# Computed density, formation energy and band gap for crystals of space group I4mm that contain sulfur

We report here the density, formation energy and band gap of 10 crystals of space group I4mm that contain sulfur, as calculated at the r2SCAN level in the unnamed plane-wave code.

| crystal | density (g/cm³) | formation energy (eV/atom) | band gap (eV) |
|---|---|---|---|
| ZrHf3Si4Se2S2 | 7.46 | -1.1982 | 0.00 |
| Zr3HfSi4Se2S2 | 6.04 | -1.2517 | 0.00 |
| Th4Se3SO4 | 9.23 | -3.2598 | 1.31 |
| Cd4SnTe2S3 | 6.19 | -0.5001 | 0.00 |
| Y4Cu4Se3SO4 | 6.09 | -2.2104 | 1.81 |
| Ge4SnTe2S3 | 4.95 | -0.0654 | 0.00 |
| TaVS5 | 2.96 | -0.5339 | 0.00 |
| SnPb4Te2S3 | 7.29 | -0.5242 | 0.16 |
| Y4Cu4SeS3O4 | 5.70 | -2.2453 | 1.90 |
| Th4SeS3O4 | 8.87 | -3.3323 | 1.46 |

The mean band gap is 1.62 eV for the 4 crystals that contain oxygen and 0.03 eV for those that do not. In general, the band gap tends to be smaller where the formation energy is higher. SnPb4Te2S3 and Zr3HfSi4Se2S2 depart from this pattern: with -0.5242 eV/atom against -1.2517 eV/atom, SnPb4Te2S3 has the higher formation energy, yet its band gap of 0.16 eV is larger than the 0.00 eV found for Zr3HfSi4Se2S2.